We calculated the maximum atomic spin moments of 6 crystals that contain scandium with revPBE, using SIESTA, and collected the results in this table. Before these calculations, all structures had been relaxed with PBE. The mean atomic mass is taken from the formula rather than from the calculations.

| crystal | structure | max. spin moment of an atom (μB) | mean atomic mass (u) |
|---|---|---|---|
| Sc2Mn2N3Cl3 | P-6m2 | 4.0 | 35 |
| Sc2Fe2N3Cl3 | P-6m2 | 3.7 | 35 |
| Sc2TiBiO6 | R3 | 0.3 | 44 |
| Sc2Ni2N3Cl3 | P-6m2 | 1.2 | 36 |
| Sc2Co2N3Cl3 | P-6m2 | 2.2 | 36 |
| Sc2MnFeO6 | R3 | 3.7 | 30 |

At 4.0 μB, the maximum atomic spin moment of Sc2Mn2N3Cl3 is the largest maximum atomic spin moment here. The smallest maximum atomic spin moment is that of Sc2TiBiO6, at 0.3 μB. Crystals with a larger maximum atomic spin moment tend to have a lower mean atomic mass. Compare Sc2Mn2N3Cl3 with Sc2MnFeO6. Although the maximum atomic spin moment of Sc2Mn2N3Cl3 is larger (4.0 μB against 3.7 μB), its mean atomic mass is higher, at 35 u against 30 u.